## Crystals that contain oxygen: band gaps

We compute the band gaps of 8 crystals that contain oxygen with PBEsol, using SIESTA 5.4.2, and collect the results in the table. The crystal structures stem from an earlier r2SCAN relaxation. We derive the mean atomic mass from the formula, not from the calculations.

```
crystal    structure  band gap (eV)  mean atomic mass (u)
TiSi3O8        P-4m2           4.18                  21.7
TiO2            Pbcn           2.57                  26.6
Si3SnO8         Cmmm           3.25                  27.6
ZnSiO3           R3c           3.88                  28.3
ScNbO4          Cmmm           2.00                  33.6
Ti2O       CdI2 type           0.00                  37.2
GaSbO4          C2/m           1.19                  42.6
Ba2TaBiO6       Amm2           0.93                  76.1
```

Where the band gap is larger, the mean atomic mass is usually lower. ZnSiO3 and TiO2 run against this tendency: ZnSiO3 has the larger band gap of the two (3.88 eV against 2.57 eV), yet its mean atomic mass, 28.3 u, is higher than that of TiO2, 26.6 u.

Averaged over the 3 crystals that contain silicon, the band gap comes to 3.77 eV, against 1.34 eV for the rest. At 4.18 eV, the band gap of TiSi3O8 exceeds that of every other crystal here, and at 0.00 eV, the band gap of Ti2O falls below all the rest.